**Computed density and lattice parameter a across crystals of space group P3m1**

This table collects calculated density and lattice parameter a for 13 crystals of space group P3m1, obtained with PBE+D3(BJ) in VASP. Unlike the other columns, the mean atomic mass comes directly from the formula, not from the calculations.

| crystal | density (g/cm³) | a (Å) | mean atomic mass (u) |
|---|---|---|---|
| Bi5SbTe5Se4 | 7.64 | 4.2621 | 141 |
| Bi5SbSe6 | 7.89 | 4.1909 | 137 |
| Bi4P2Te5Se | 7.68 | 4.1849 | 135 |
| Hf2Mo2Te3Se5 | 7.88 | 3.4895 | 111 |
| TaReSe3S | 8.90 | 3.3569 | 106 |
| AgSbBr4 | 4.90 | 4.7851 | 92 |
| ZrPtSe2S2 | 6.42 | 3.6758 | 85 |
| Nb3VSe8 | 6.56 | 3.3988 | 80 |
| VWSe2S2 | 6.96 | 3.2147 | 76 |
| GaAgSeS | 4.98 | 3.8403 | 72 |
| Zr4Hf3TaS16 | 5.19 | 3.5814 | 66 |
| AlInAsP | 4.28 | 4.0593 | 62 |
| NbV2ReS8 | 5.17 | 3.1953 | 53 |

The density ranges from 4.28 g/cm³ for AlInAsP to 8.90 g/cm³ for TaReSe3S. Most crystals with a higher mean atomic mass also show a higher density, although the pattern is not strict. Compare Bi5SbTe5Se4 and TaReSe3S: the mean atomic mass is 141 u for Bi5SbTe5Se4 and 106 u for TaReSe3S, yet the density of Bi5SbTe5Se4, 7.64 g/cm³, is lower than that of TaReSe3S, 8.90 g/cm³. Although Bi5SbTe5Se4 has heavier atoms than TaReSe3S, its density is lower. Its volume per atom of 30.73 Å³, compared with 19.78 Å³ for TaReSe3S, accounts for this, as density equals mean atomic mass over volume per atom. The mean density is 7.21 g/cm³ among the 9 crystals that contain selenium and 4.88 g/cm³ among the others.